Computed density, mean nearest-neighbour distance, formation energy and effective hole mass for crystals of space group I-4

The table holds 6 crystals of space group I-4 with their density, mean nearest-neighbour distance, formation energy and effective hole mass, all calculated with WC using GPAW.

```json
[
  {"crystal": "Ga5As4P", "density (g/cm³)": 5.01, "mean nearest-neighbour distance (Å)": 2.4214, "formation energy (eV/atom)": -0.323, "hole mass (mₑ)": 0.1},
  {"crystal": "BeCdSi2As4", "density (g/cm³)": 4.67, "mean nearest-neighbour distance (Å)": 2.3468, "formation energy (eV/atom)": -0.117, "hole mass (mₑ)": 0.2},
  {"crystal": "Be2GeSnAs4", "density (g/cm³)": 5.07, "mean nearest-neighbour distance (Å)": 2.3192, "formation energy (eV/atom)": -0.162, "hole mass (mₑ)": 0.2},
  {"crystal": "InCu2BSe4", "density (g/cm³)": 5.83, "mean nearest-neighbour distance (Å)": 2.2293, "formation energy (eV/atom)": -0.248, "hole mass (mₑ)": 0.2},
  {"crystal": "GaCu2BSe4", "density (g/cm³)": 5.69, "mean nearest-neighbour distance (Å)": 2.2025, "formation energy (eV/atom)": -0.289, "hole mass (mₑ)": 0.4},
  {"crystal": "AlCu2BSe4", "density (g/cm³)": 5.26, "mean nearest-neighbour distance (Å)": 2.1991, "formation energy (eV/atom)": -0.362, "hole mass (mₑ)": 0.4}
]
```

Ga5As4P has the largest mean nearest-neighbour distance in the table (2.4214 Å), and AlCu2BSe4 has the smallest mean nearest-neighbour distance (2.1991 Å). As a rough rule, a larger effective hole mass comes with a smaller mean nearest-neighbour distance in these crystals. Going down the group in the series AlCu2BSe4 2.1991 Å, GaCu2BSe4 2.2025 Å, InCu2BSe4 2.2293 Å, the mean nearest-neighbour distance rises at each step.